Distance to the site's neighbours and change in volume per atom for a set of point defects in crystals that contain nitrogen

This table holds calculated values for 10 point defects in crystals that contain nitrogen. It gives their distance to the site's neighbours and change in volume per atom. PBEsol in Quantum ESPRESSO was used.

```json
[
  {"crystal": "HfTiN2", "crystal structure": "P4/mmm", "defect": "25% As", "mean distance to neighbours (Å)": 2.5026, "change in volume (%)": 30.9},
  {"crystal": "InN", "crystal structure": "wurtzite", "defect": "12.5% S", "mean distance to neighbours (Å)": 2.4796, "change in volume (%)": 7.5},
  {"crystal": "Ga3InN4", "crystal structure": "P3m1", "defect": "16.7% Sn", "mean distance to neighbours (Å)": 2.1653, "change in volume (%)": 5.1},
  {"crystal": "AlIn2N3", "crystal structure": "P-3m1", "defect": "25% Sn", "mean distance to neighbours (Å)": 2.3123, "change in volume (%)": 2.8},
  {"crystal": "YSc2InN4", "crystal structure": "R-3m", "defect": "25% C", "mean distance to neighbours (Å)": 2.3485, "change in volume (%)": 2.8},
  {"crystal": "TiNbCN", "crystal structure": "I-4m2", "defect": "12.5% B", "mean distance to neighbours (Å)": 2.1940, "change in volume (%)": 1.0},
  {"crystal": "BN", "crystal structure": "wurtzite", "defect": "C-doped, cell of 36 atoms", "mean distance to neighbours (Å)": 1.5802, "change in volume (%)": 0.8},
  {"crystal": "WMoN2", "crystal structure": "P6_3/mmc", "defect": "C-doped, cell of 32 atoms", "mean distance to neighbours (Å)": 2.1530, "change in volume (%)": 0.2},
  {"crystal": "Al2PN", "crystal structure": "P3m1", "defect": "25% Si", "mean distance to neighbours (Å)": 2.3469, "change in volume (%)": 0.0},
  {"crystal": "Si3N4", "crystal structure": "P6_3/m", "defect": "8.33% B", "mean distance to neighbours (Å)": 1.6056, "change in volume (%)": -2.5}
]
```

The distance to the site's neighbours and the change in volume per atom tend to rise together. A larger distance to the site's neighbours mostly goes with a larger change in volume per atom. The tendency does not hold for Al2PN with 25% Si and Ga3InN4 with 16.7% Sn. The distance to the site's neighbours of Al2PN with 25% Si is larger (2.3469 Å, against 2.1653 Å for Ga3InN4 with 16.7% Sn). Its change in volume per atom is smaller (0.0 %, against 5.1 %).

The distance to the site's neighbours is largest for HfTiN2 with 25% As (2.5026 Å) and smallest for C-doped BN (1.5802 Å). The distance to the site's neighbours of HfTiN2 with 25% As is 2.5026 Å, that of InN with 12.5% S is 2.4796 Å. These are almost equal. The change in volume per atom, however, is 30.9 % for HfTiN2 with 25% As and 7.5 % for InN with 12.5% S.